Below are calculated values of the band gap and formation energy for 9 crystals of space group Pna2_1 that contain oxygen. The method throughout was PBE, run in VASP. The column of mean atomic mass comes from the chemical formula, not from the calculations.

\begin{tabular}{lrrr}
\hline
crystal & band gap (eV) & mean atomic mass (u) & formation energy (eV/atom) \\
\hline
SnSO & 0.53 & 55.6 & -0.724 \\
SnO2 & 2.15 & 50.2 & -1.311 \\
ScInO3 & 2.51 & 41.6 & -2.494 \\
GeO2 & 3.45 & 34.9 & -1.618 \\
TiZnO3 & 2.81 & 32.2 & -2.328 \\
LiGaO2 & 3.19 & 27.2 & -2.037 \\
Al2O3 & 4.83 & 20.4 & -3.004 \\
SiO2 & 5.61 & 20.0 & -2.811 \\
CO2 & 7.34 & 14.7 & -0.882 \\
\hline
\end{tabular}

Where the band gap is larger, the mean atomic mass is mostly lower, though not in every case. It does not hold for GeO2 against TiZnO3: band gap 3.45 eV against 2.81 eV, but mean atomic mass 34.9 u against 32.2 u, so the mean atomic mass of GeO2 is higher. The largest band gap in the table belongs to CO2 (7.34 eV), and the smallest to SnSO (0.53 eV).